This table covers 12 crystals that contain bismuth. Its columns show the Debye temperature, shear modulus and density. Each value is the result of a calculation with PBE, done in the unnamed plane-wave code.

```
crystal       structure  elastic Debye temperature (K)  shear modulus (GPa)  density (g/cm³)
OsBiP            Pmn2_1                          318.6                   82           12.119
LaPtBi     half-Heusler                          190.9                   32           10.644
Nb6BiSb            Pm-3                          343.4                   74            9.718
AlGaBi2O6            R3                          347.5                   48            8.428
ScAlBi2O6            R3                          375.9                   52            7.240
LiGe2BiO6        P4/mmm                          544.0                   92            6.946
BaMnBiSb         I4/mmm                          192.1                   23            6.853
Ga4BiSb3           I4mm                          131.6                    9            6.667
NaBi             P4/mmm                          162.0                   15            6.608
Cd2Bi2O7           C2/m                          211.2                   17            6.514
Y4BiSb3           Pm-3m                          248.4                   35            6.370
AlInBiAs             Pm                          206.2                   22            5.679
```

- As a rule, the shear modulus goes up with the Debye temperature. It is a tendency, not a law.
- The tendency does not hold for Cd2Bi2O7 and LaPtBi. With 211.2 K against 190.9 K, Cd2Bi2O7 has the higher Debye temperature, but with 17 GPa against 32 GPa, its shear modulus is lower.
- At the top for shear modulus stands LiGe2BiO6, with 92 GPa. At the bottom stands Ga4BiSb3, with 9 GPa.